# Calculated volume per atom and density of crystals with the bcc structure

In what follows, 8 crystals with the bcc structure are compared by their volume per atom and density, all calculated with revPBE in VASP.

```
crystal  volume per atom (Å³)  density (g/cm³)
Au                       18.4             17.8
Ag                       18.6              9.7
Mn                       11.0              8.3
Te                       29.0              7.3
B                         6.2              2.9
Na                       39.3              1.0
Tl                       33.1             10.3
Bi                       32.2             10.8
```

- Across these crystals, the density does not follow the volume per atom in any evident way.
- The relation used here is simple: density is the mean atomic mass divided by the volume per atom, converted from u per Å³ to g/cm³ by a factor of 1.6605.
- Similar in volume per atom (18.4 Å³ and 18.6 Å³), the crystals Au and Ag nonetheless differ markedly in density, at 17.8 g/cm³ and 9.7 g/cm³.